This table contains mean nearest-neighbour distance, density of states near the Fermi level and work function of 9 single layers that contain sulfur, computed at the LDA level with SIESTA.

\begin{tabular}{lrrr}
\hline
crystal & mean nearest-neighbour distance (Å) & DOS within 0.2 eV of the Fermi level (states/eV per atom) & work function (eV) \\
\hline
MnS & 2.21 & 0.825 & 4.934 \\
Nb2CS2 & 2.32 & 0.269 & 5.710 \\
Ta2PdS6 & 2.38 & 0.146 & 5.774 \\
VSnS4 & 2.39 & 0.521 & 5.943 \\
HfVS4 & 2.39 & 0.576 & 5.879 \\
NbSnS4 & 2.48 & 0.445 & 5.797 \\
TaSeS & 2.49 & 0.833 & 5.987 \\
Ta2PbS6 & 2.49 & 0.293 & 6.118 \\
GePbSe2S2 & 2.53 & 0.238 & 5.917 \\
\hline
\end{tabular}

Crystals with a larger mean nearest-neighbour distance mostly have a larger work function as well. An exception is seen for NbSnS4 and VSnS4: NbSnS4 has the larger mean nearest-neighbour distance of the two (2.48 Å against 2.39 Å), yet its work function is smaller (5.797 eV against 5.943 eV). The mean nearest-neighbour distance is largest for GePbSe2S2 and smallest for MnS, with values of 2.53 Å and 2.21 Å respectively.